The table gives the density of states near the Fermi level and change in volume per atom of 19 point defects in crystals that contain germanium, all of which I computed at the PBEsol level using VASP.

```json
[
  {"crystal": "Si4GeSn3", "crystal structure": "P-43m", "defect": "C-doped, cell of 32 atoms", "DOS within 0.4 eV of the Fermi level (states/eV per atom)": 0.1, "change in volume (%)": -4.04},
  {"crystal": "Si5GeC4", "crystal structure": "Cm", "defect": "25% N", "DOS within 0.4 eV of the Fermi level (states/eV per atom)": 0.2, "change in volume (%)": -1.44},
  {"crystal": "Zn3Ni3Ge2", "crystal structure": "Pmm2", "defect": "25% Si", "DOS within 0.4 eV of the Fermi level (states/eV per atom)": 0.4, "change in volume (%)": -1.31},
  {"crystal": "Hf2Ge", "crystal structure": "I4/mcm", "defect": "Si-doped, cell of 24 atoms", "DOS within 0.4 eV of the Fermi level (states/eV per atom)": 0.4, "change in volume (%)": -0.38},
  {"crystal": "ScAgGe", "crystal structure": "P-62m", "defect": "Si-doped, cell of 27 atoms", "DOS within 0.4 eV of the Fermi level (states/eV per atom)": 0.2, "change in volume (%)": -0.35},
  {"crystal": "LaAl2Ge2", "crystal structure": "P-3m1", "defect": "Zn-doped, cell of 30 atoms", "DOS within 0.4 eV of the Fermi level (states/eV per atom)": 0.4, "change in volume (%)": -0.25},
  {"crystal": "SiGeSn", "crystal structure": "Pmm2", "defect": "12.5% In", "DOS within 0.4 eV of the Fermi level (states/eV per atom)": 0.1, "change in volume (%)": -0.24},
  {"crystal": "Pd6Si2Ge", "crystal structure": "P-62m", "defect": "Li-doped, cell of 27 atoms", "DOS within 0.4 eV of the Fermi level (states/eV per atom)": 0.2, "change in volume (%)": -0.10},
  {"crystal": "GeSn", "crystal structure": "P-3m1", "defect": "6.25% P", "DOS within 0.4 eV of the Fermi level (states/eV per atom)": 0.2, "change in volume (%)": -0.03},
  {"crystal": "Ge3Sn", "crystal structure": "P3m1", "defect": "Al-doped, cell of 36 atoms", "DOS within 0.4 eV of the Fermi level (states/eV per atom)": 0.1, "change in volume (%)": 0.06},
  {"crystal": "Si2Ge7Sn", "crystal structure": "R3m", "defect": "25% Ga", "DOS within 0.4 eV of the Fermi level (states/eV per atom)": 0.1, "change in volume (%)": 0.34},
  {"crystal": "Ti4Si3Ge", "crystal structure": "P2/m", "defect": "12.5% Ta", "DOS within 0.4 eV of the Fermi level (states/eV per atom)": 0.6, "change in volume (%)": 0.78},
  {"crystal": "CaSiGe", "crystal structure": "R3m", "defect": "12.5% Sb", "DOS within 0.4 eV of the Fermi level (states/eV per atom)": 0.3, "change in volume (%)": 1.47},
  {"crystal": "PdPt3Si2Ge2", "crystal structure": "Pm", "defect": "25% As", "DOS within 0.4 eV of the Fermi level (states/eV per atom)": 0.3, "change in volume (%)": 1.88},
  {"crystal": "Hf4Co7Ge6", "crystal structure": "Im-3m", "defect": "Zn-doped, cell of 34 atoms", "DOS within 0.4 eV of the Fermi level (states/eV per atom)": 0.5, "change in volume (%)": 1.94},
  {"crystal": "PdPtSiGe", "crystal structure": "Pmn2_1", "defect": "12.5% Bi", "DOS within 0.4 eV of the Fermi level (states/eV per atom)": 0.3, "change in volume (%)": 3.34},
  {"crystal": "Si2GeC2", "crystal structure": "R3m", "defect": "8.33% In", "DOS within 0.4 eV of the Fermi level (states/eV per atom)": 0.1, "change in volume (%)": 3.52},
  {"crystal": "SiGeSn2", "crystal structure": "Pmm2", "defect": "25% Sb", "DOS within 0.4 eV of the Fermi level (states/eV per atom)": 0.2, "change in volume (%)": 3.55},
  {"crystal": "Pd2SiGe", "crystal structure": "Pmc2_1", "defect": "25% Bi", "DOS within 0.4 eV of the Fermi level (states/eV per atom)": 0.3, "change in volume (%)": 5.27}
]
```

I find the largest change in volume per atom for Pd2SiGe with 25% Bi and the smallest for C-doped Si4GeSn3, at 5.27 % and -4.04 % respectively. The change in volume per atom does not follow the density of states near the Fermi level in any clear way here. I find a mean change in volume per atom of 2.60 % for the 4 crystals that contain palladium, and of 0.24 % for all others.